Computed longitudinal speed of sound, density, shear modulus and Poisson's ratio of crystals that contain oxygen

The values of longitudinal speed of sound, density, shear modulus and Poisson's ratio in the table come from PET-MAD-S 1.6+D3(BJ) calculations in UPET 0.3.1 on 12 crystals that contain oxygen.

| crystal | structure | longitudinal speed of sound (km/s) | density (g/cm³) | shear modulus (GPa) | Poisson's ratio |
|---|---|---|---|---|---|
| HfSi3O8 | P2/m | 9.2 | 6.117 | 181 | 0.233 |
| TiO2 | Pa-3 | 9.5 | 4.669 | 117 | 0.309 |
| HfO2 | Pa-3 | 6.3 | 10.251 | 110 | 0.313 |
| Cs2NbW2SbO12 | C2/m | 6.1 | 6.262 | 85 | 0.215 |
| Mg3WO6 | R-3 | 6.7 | 5.447 | 73 | 0.286 |
| AgSbO3 | Fd-3m | 5.9 | 6.805 | 70 | 0.289 |
| LiMoBiO6 | Imma | 6.2 | 4.801 | 66 | 0.214 |
| LiBiTeO6 | Imma | 5.7 | 5.247 | 63 | 0.210 |
| TaVCdO6 | P-1 | 5.3 | 6.555 | 51 | 0.304 |
| TaNb2VO10 | P1 | 6.2 | 5.134 | 49 | 0.334 |
| CaNb2O6 | C2/m | 6.1 | 4.377 | 49 | 0.291 |
| V2AlBiO8 | P-1 | 5.1 | 5.772 | 45 | 0.290 |

A higher shear modulus tends to go with a higher longitudinal speed of sound in this set. One exception involves AgSbO3 and TaNb2VO10. The shear modulus of AgSbO3 is higher (70 GPa against 49 GPa), but its longitudinal speed of sound is lower (5.9 km/s against 6.2 km/s). The tendency also fails for LiBiTeO6 and CaNb2O6. Here LiBiTeO6 reaches 63 GPa in shear modulus against 49 GPa for CaNb2O6, so its shear modulus is higher, yet its longitudinal speed of sound is lower, with 5.7 km/s against 6.1 km/s. Splitting the table, we find a mean longitudinal speed of sound of 5.5 km/s for the 3 crystals that contain vanadium and of 6.9 km/s for all others.